## Computed density, minimum direct gap and volume per atom of crystals of space group Pm that contain arsenic

Below are 8 crystals of space group Pm that contain arsenic. Their density, minimum direct gap and volume per atom come from PBE calculations carried out in VASP 6.6.1. The formula alone fixes the mean atomic mass, so this column is not a calculated result. Whether every crystal listed here can actually be made is not settled by these calculations, and some are purely hypothetical.

| crystal | density (g/cm³) | minimum direct gap (eV) | mean atomic mass (u) | volume per atom (Å³) |
|---|---|---|---|---|
| Al3BAs4 | 3.87 | 0.5 | 49 | 21.00 |
| Al12SbAs9P2 | 3.47 | 1.3 | 49 | 23.56 |
| NaLaAl2As2 | 4.09 | 0.3 | 61 | 24.76 |
| Al3InAs4 | 4.13 | 1.0 | 62 | 24.90 |
| KLaAl2As2 | 3.30 | 0.2 | 64 | 32.07 |
| AlIn3AsP3 | 4.37 | 0.8 | 67 | 25.62 |
| RbLaAl2As2 | 3.53 | 0.3 | 71 | 33.53 |
| CsLaAl2As2 | 3.75 | 0.4 | 79 | 35.11 |

A higher mean atomic mass tends to go with a larger volume per atom in this table. For AlIn3AsP3 and KLaAl2As2, the mean atomic mass is 67 u and 64 u, and the volume per atom is 25.62 Å³ and 32.07 Å³. Here the crystal with the higher mean atomic mass has the smaller volume per atom, against the tendency. One element descends its group in the series NaLaAl2As2 24.76 Å³, KLaAl2As2 32.07 Å³, RbLaAl2As2 33.53 Å³, CsLaAl2As2 35.11 Å³, and the volume per atom becomes larger at each step. Among these crystals, Al3BAs4 has the smallest volume per atom, 21.00 Å³, while that of CsLaAl2As2 is largest, 35.11 Å³.